### Crystals that contain silicon and their effective hole mass and band gap

The effective hole mass and band gap of 6 crystals that contain silicon follow. They were calculated with VASP, using SCAN. The geometries come from an earlier relaxation with r2SCAN.

\begin{tabular}{lrrr}
\hline
crystal & structure & hole mass (mₑ) & band gap (eV) \\
\hline
Si18GeSn & Cm & 0.24 & 0.4 \\
Si2Sn2SO7 & Cm & 1.10 & 1.4 \\
Si2Ge3SnC6 & Cm & 0.41 & 1.4 \\
Sr2SiGeO6 & Pmma & 1.13 & 1.6 \\
Sr2SiGeO6 & P4/mmm & 0.94 & 1.8 \\
ZrSi2SnSO7 & Cm & 1.35 & 2.2 \\
\hline
\end{tabular}

In most cases a larger band gap goes with a larger effective hole mass. This is a tendency, not a law. Compare Sr2SiGeO6 (P4/mmm) and Si2Sn2SO7. The band gap of Sr2SiGeO6 (P4/mmm) is larger: 1.8 eV against 1.4 eV. But its effective hole mass is smaller: 0.94 mₑ against 1.10 mₑ. The band gap ranges from 0.4 eV for Si18GeSn to 2.2 eV for ZrSi2SnSO7.